# Values of mean nearest-neighbour distance and Fermi velocity for crystals that contain nickel

For 9 crystals that contain nickel, the mean nearest-neighbour distance and Fermi velocity were computed with LDA using ABINIT, and the results are given in the table.

```
crystal                mean nearest-neighbour distance (Å)  mean Fermi velocity (×10⁵ m/s)
ZrAlNi2 (Heusler)                                    2.597                            3.42
ZrInNi2 (Heusler)                                    2.671                            3.34
CoNiSiSn (P4mm)                                      2.332                            3.48
InNiBi (half-Heusler)                                2.718                            7.90
HfAlNi2 (Heusler)                                    2.571                            4.00
Al2NiRh (Heusler)                                    2.512                            5.14
ZrNi2Sn (Heusler)                                    2.672                            3.87
InNiSb (half-Heusler)                                2.652                            7.69
NiIr3 (P-6m2)                                        2.574                            3.52
```

At 7.90 ×10⁵ m/s, InNiBi has the highest Fermi velocity in the table, and ZrInNi2, at 3.34 ×10⁵ m/s, has the lowest. The Fermi velocity and the mean nearest-neighbour distance of these crystals show no evident connection. Taken as a group, the 3 crystals that contain indium average 6.31 ×10⁵ m/s in Fermi velocity. The others average 3.90 ×10⁵ m/s.